For 12 selenium vacancies in crystals that contain selenium, the table gives the defect formation energy and maximum shift of a host atom. The values come from calculations with r2SCAN+D3(BJ), carried out in VASP.

```
crystal,crystal structure,defect,defect formation energy (eV),max. shift of a host atom (Å)
ZrSnSe4,P2/m,"Se vacancy (next to 1 Sn and 2 Zr), cell of 23 atoms",1.5,0.4
HfSe2,CdI2 type,"Se vacancy, cell of 26 atoms",1.7,0.3
TaWSe3S,P3m1,"Se vacancy (site 2 of 3), cell of 23 atoms",3.7,0.1
PtTeSe,P-3m1,"Se vacancy, cell of 23 atoms",1.8,0.3
TiMoSe2S2,P-6m2,"Se vacancy, cell of 23 atoms",3.3,0.0
TaWSe2S2,P-6m2,"Se vacancy, cell of 23 atoms",3.4,0.1
As2Se3,C2/m,"Se vacancy (site 2 of 3), cell of 29 atoms",0.9,0.7
WSeS,Pm,"Se vacancy (site 4 of 4), cell of 23 atoms",2.9,0.1
W4Se3S5,Cm,"Se vacancy (site 2 of 3), cell of 23 atoms",3.1,0.1
WMoSe2S2,P3m1,"Se vacancy (site 3 of 4), cell of 35 atoms",2.9,0.1
ZrPtTeSe3,P3m1,"Se vacancy (site 2 of 3), cell of 23 atoms",1.8,0.2
W2Mo2Se7S,P3m1,"Se vacancy (site 1 of 7), cell of 35 atoms",3.2,0.1
```

- Of all crystals in the table, the Se vacancy in TaWSe3S has the highest defect formation energy, at 3.7 eV. The lowest defect formation energy belongs to the Se vacancy in As2Se3, at 0.9 eV.
- On the whole, the crystals with the larger maximum shift of a host atom are those with the lower defect formation energy.
- One exception is the Se vacancy in TaWSe3S. Its maximum shift of a host atom of 0.1 Å exceeds the 0.0 Å of the Se vacancy in TiMoSe2S2, but its defect formation energy (3.7 eV) is higher than that of the Se vacancy in TiMoSe2S2 (3.3 eV).
- A mean defect formation energy of 3.2 eV holds for the 7 crystals that contain sulfur. The rest have a mean of 1.5 eV.